Overview of minimum direct gap and lattice parameter a in crystals of space group I-42d that contain arsenic

Each row below is one of 9 crystals of space group I-42d that contain arsenic, with its minimum direct gap and lattice parameter a as calculated by CP2K using LDA.

| crystal | minimum direct gap (eV) | a (Å) |
|---|---|---|
| Al2AsP | 1.44 | 5.530 |
| MgSiAs2 | 1.40 | 5.869 |
| GaAlAs2 | 1.25 | 5.626 |
| CaSiAs2 | 1.24 | 6.789 |
| ZnSiAs2 | 1.09 | 5.547 |
| GaBAs2 | 0.98 | 5.217 |
| AlInAs2 | 0.80 | 5.832 |
| CdSiAs2 | 0.65 | 5.829 |
| ZnGeAs2 | 0.28 | 5.607 |

The minimum direct gap does not follow the lattice parameter a in any obvious pattern within this set. Of the crystals in the table, 4 contain silicon. Their mean lattice parameter a is 6.008 Å, while the rest average 5.562 Å.